The 16 crystals of space group Pmm2 in this table are compared by minimum direct gaps. The calculations used HSE06 and were run in VASP. The crystal structures were relaxed beforehand with PBEsol. The mean atomic mass is obtained from the formula alone and is not an outcome of the calculations.

| crystal | minimum direct gap (eV) | mean atomic mass (u) |
|---|---|---|
| CaTi2SnO6 | 3.19 | 35.05 |
| BaCaTi2O6 | 3.86 | 36.91 |
| YSc2InN4 | 1.80 | 43.71 |
| Sr2ScTaO6 | 2.88 | 49.71 |
| Sr2ZrPbO6 | 2.79 | 56.97 |
| Sr2NbBiO6 | 2.98 | 57.31 |
| AlInAsP | 1.90 | 61.92 |
| Ta2O5 | 4.07 | 63.13 |
| CaMgAsI | 2.14 | 66.55 |
| ZnCdSeS | 2.10 | 72.21 |
| AlGaInAs3 | 1.28 | 72.72 |
| Al4Bi2SbP | 0.90 | 84.83 |
| MgCdTeSe | 2.09 | 85.82 |
| LuGaAsP | 1.55 | 87.65 |
| ZnHgTeSe | 0.68 | 118.14 |
| HgPbSeS | 1.58 | 129.71 |

No crystal in the table exceeds the minimum direct gap of Ta2O5, which is 4.07 eV, and none falls below that of ZnHgTeSe, which is 0.68 eV. Crystals with a larger minimum direct gap tend to have a lower mean atomic mass. Ta2O5 and YSc2InN4 run against this tendency. Although the minimum direct gap of Ta2O5 is larger, 4.07 eV as against 1.80 eV, its mean atomic mass (63.13 u) is higher than that of YSc2InN4 (43.71 u). LuGaAsP and HgPbSeS have nearly the same minimum direct gap (1.55 eV and 1.58 eV) but clearly different mean atomic masses (87.65 u and 129.71 u). Among the 6 crystals that contain oxygen, the minimum direct gap averages 3.29 eV, and among the others it averages 1.60 eV.